# Calculated elastic constant C12 and volume per atom for crystals of the CsCl type

The table lists the elastic constant C12 and volume per atom of 19 crystals of the CsCl type, all calculated with PET-OMAD-S in UPET 0.3.1.

| crystal | C12 (GPa) | volume per atom (Å³) |
|---|---|---|
| RbCl | 8.0 | 29.36 |
| SrCa | 12.3 | 45.47 |
| BaZn | 15.0 | 31.92 |
| LiMg | 21.1 | 19.80 |
| LaCd | 49.4 | 29.04 |
| LaIn | 56.8 | 29.28 |
| ScZn | 60.6 | 17.97 |
| ScCu | 72.5 | 16.53 |
| ScAg | 74.6 | 19.31 |
| GaAg | 87.4 | 16.82 |
| ScAu | 91.4 | 18.86 |
| TiBe | 102.3 | 12.28 |
| ZnCu | 120.9 | 12.31 |
| TiCu | 130.3 | 13.99 |
| GaPd | 134.4 | 14.36 |
| AlPd | 134.9 | 14.08 |
| RuGe | 136.8 | 13.46 |
| CdPd | 137.8 | 16.55 |
| TaCu | 205.9 | 14.61 |

The volume per atom spans from TiBe, at 12.28 Å³, to SrCa, at 45.47 Å³. Crystals with a larger volume per atom tend to have a lower elastic constant C12, though not in every case.

The trend fails for CdPd and TiBe. CdPd leads in volume per atom, 16.55 Å³ to 12.28 Å³, and yet its elastic constant C12 of 137.8 GPa is higher than the 102.3 GPa of TiBe. Moving down the group, the volume per atom changes direction along the way: ScCu 16.53 Å³, ScAg 19.31 Å³, ScAu 18.86 Å³.